Crystals of space group I4/mmm that contain carbon, with calculated volume per atom and formation energy

Calculated data: volume per atom and formation energy of 11 crystals of space group I4/mmm that contain carbon. Method: PET-OMAD-S. Program: UPET. Unlike the other columns, the mean atomic mass is derived from the formula.

```
crystal    volume per atom (Å³)  formation energy (eV/atom)  mean atomic mass (u)
Hf2TaNbC4                 11.54                      -0.867                  84.9
CaC2                      15.42                       0.068                  21.4
TiTa3C4                   10.69                      -0.803                  79.8
MgC2                      12.03                       0.477                  16.1
Ta3W2C5                   10.68                      -0.324                  97.1
SrC2                      18.43                       0.085                  37.2
Sc2BC2                    11.52                      -0.626                  24.9
Ta3NbC2N2                 10.71                      -0.902                  86.0
Ta3NbC4                   10.96                      -0.676                  85.5
BaC2                      22.31                       0.173                  53.8
Ti2Nb2CN3                 10.13                      -1.394                  41.9
```

The formation energy follows the volume per atom in most cases. A larger volume per atom tends to mean a higher formation energy. Compare Hf2TaNbC4 with Ta3W2C5. Hf2TaNbC4 has the larger volume per atom (11.54 Å³ against 10.68 Å³), but its formation energy is lower (-0.867 eV/atom against -0.324 eV/atom). The volume per atom of BaC2 is 22.31 Å³, the largest here. The volume per atom of Ti2Nb2CN3 is 10.13 Å³, the smallest here. The series MgC2 12.03 Å³, CaC2 15.42 Å³, SrC2 18.43 Å³, BaC2 22.31 Å³ replaces one element by the next one down its group. The volume per atom increases every time.